Results for crystals of two elements: maximum zone-centre phonon frequency without LO shift, formation energy and mean nearest-neighbour distance

In the table I have put together the maximum zone-centre phonon frequency without LO shift, formation energy and mean nearest-neighbour distance of 15 crystals of two elements. I calculated every value myself in CP2K at the PBE level.

| crystal | max. phonon at Γ, no LO shift (cm⁻¹) | formation energy (eV/atom) | mean nearest-neighbour distance (Å) |
|---|---|---|---|
| MoC2 (P6_222) | 688 | 1.209 | 2.14 |
| TiO2 (I4_1/amd) | 606 | -3.033 | 1.95 |
| SiGe (P-3m1) | 471 | 0.046 | 2.42 |
| SiGe5 (P3m1) | 372 | 0.017 | 2.46 |
| SiGe9 (Imm2) | 369 | 0.007 | 2.47 |
| Li4Au (R-3m) | 351 | -0.158 | 2.82 |
| Ge7Pb (P3m1) | 256 | 0.114 | 2.54 |
| LiPb (CsCl type) | 242 | -0.268 | 3.13 |
| Ru3Sb (Pmmn) | 226 | 0.268 | 2.70 |
| ScSb (rock salt) | 206 | -0.983 | 2.95 |
| InSb (zinc blende) | 164 | -0.145 | 2.88 |
| InBi (zinc blende) | 135 | 0.008 | 2.98 |
| Cd2Bi (P6/mmm) | 121 | 0.118 | 3.11 |
| La2Pb (P6_3/mmc) | 108 | -0.473 | 3.40 |
| AgPb (CsCl type) | 72 | 0.098 | 3.19 |

- Crystals with a larger mean nearest-neighbour distance mostly have a lower maximum zone-centre phonon frequency without LO shift, though this is a tendency and not a strict rule.
- For LiPb and InSb, the relation is reversed. The mean nearest-neighbour distance of LiPb is larger (3.13 Å against 2.88 Å), but its maximum zone-centre phonon frequency without LO shift is higher (242 cm⁻¹ against 164 cm⁻¹).
- Of all the crystals in the table, MoC2 has the highest maximum zone-centre phonon frequency without LO shift (688 cm⁻¹) and AgPb the lowest (72 cm⁻¹).
- I split the table into the 4 crystals that contain lead and the rest. The first group has a mean maximum zone-centre phonon frequency without LO shift of 170 cm⁻¹, the second one of 337 cm⁻¹.